Here are the defect formation energy and outward shift of the neighbours of 11 point defects in crystals that contain calcium. None of these values is taken from experiment: each comes from my own SevenNet-0 calculation in SevenNet.

| crystal | crystal structure | defect | defect formation energy (eV) | mean outward shift of neighbours (Å) |
|---|---|---|---|---|
| CaSO4 | Cmcm | S vacancy, cell of 35 atoms | 13.795 | −0.17 |
| CaF2 | fluorite | F vacancy, cell of 23 atoms | 6.867 | 0.04 |
| SrCa2F6 | I4/mmm | F vacancy (10-fold site), cell of 35 atoms | 6.074 | −0.05 |
| Ca3PbF8 | Pm-3m | Pb-on-Ca antisite, cell of 24 atoms | 4.758 | 0.11 |
| K2CaC2O6 | R-3m | K vacancy, cell of 32 atoms | 3.271 | 0.10 |
| CaIrO3 | Cmcm | O vacancy (4-fold site), cell of 29 atoms | 3.135 | 0.06 |
| CaNi2Si2 | I4/mmm | Ca vacancy, cell of 24 atoms | 2.913 | 0.00 |
| Ca4Te3Se | Pm-3m | Se vacancy, cell of 31 atoms | 2.607 | 0.30 |
| CaLi4MgSi2 | R3m | Li vacancy (next to 4 Li, 3 Mg and 3 Si), cell of 31 atoms | 0.643 | −0.25 |
| Rb2Ca2SbAs | P4mm | As-on-Sb antisite, +1.5% biaxial strain in the (001) plane, cell of 24 atoms | −0.087 | −0.09 |
| CaH2 | Pnma | H vacancy (4-fold site), cell of 23 atoms | −0.198 | 0.07 |

Sorting the crystals by outward shift of the neighbours does not bring their defect formation energy into any recognisable order. Each defect is neutral, and any atom added or removed is exchanged with its pure element.